For 13 crystals of four elements, I calculated the band gaps with RPBE in ABINIT. The results are in the table below. For the structures themselves, I relied on an earlier relaxation with r2SCAN. I should add that the mean atomic mass comes from the formula, not from the calculations. Band gaps calculated with RPBE are usually smaller than measured ones. Please bear in mind that some of these crystals exist only on paper, and calculations of this kind cannot show whether all of them can be made.

```
crystal              mean atomic mass (u)  band gap (eV)
ZrTeH2O6 (R-3)                       31.7           2.68
Sc3AlInN5 (Cm)                       34.7           1.29
MgZn2CdO4 (P3m1)                     41.4           0.25
K4ZnAsP (R3m)                        46.8           1.06
Ti2SnPbO6 (P4/mmm)                   51.8           1.30
K2SeBr3Cl3 (R3m)                     55.9           2.11
Ag5PS4Cl2 (Amm2)                     64.1           1.52
In5PS4Cl2 (Amm2)                     67.0           1.06
NbW2Mo3C6 (P3m1)                     68.4           0.00
Ti2PdPtSi2 (Pmn2_1)                  75.6           0.00
TaW2Mo3C6 (P3m1)                     75.7           0.00
AlInB2Sb4 (P-4m2)                    81.3           0.00
W4MoAs4C (P3m1)                     114.3           0.00
```

The band gap and the mean atomic mass tend to move in opposite directions: crystals with a larger band gap mostly show a lower mean atomic mass. For Ag5PS4Cl2 and MgZn2CdO4 the tendency is reversed. The band gap is 1.52 eV for Ag5PS4Cl2 and 0.25 eV for MgZn2CdO4, while the mean atomic mass is 64.1 u and 41.4 u, so that the mean atomic mass of Ag5PS4Cl2 is higher despite its larger band gap. Of the crystals in the table, 3 contain molybdenum. Their mean band gap is 0.00 eV, while that of the others is 1.13 eV.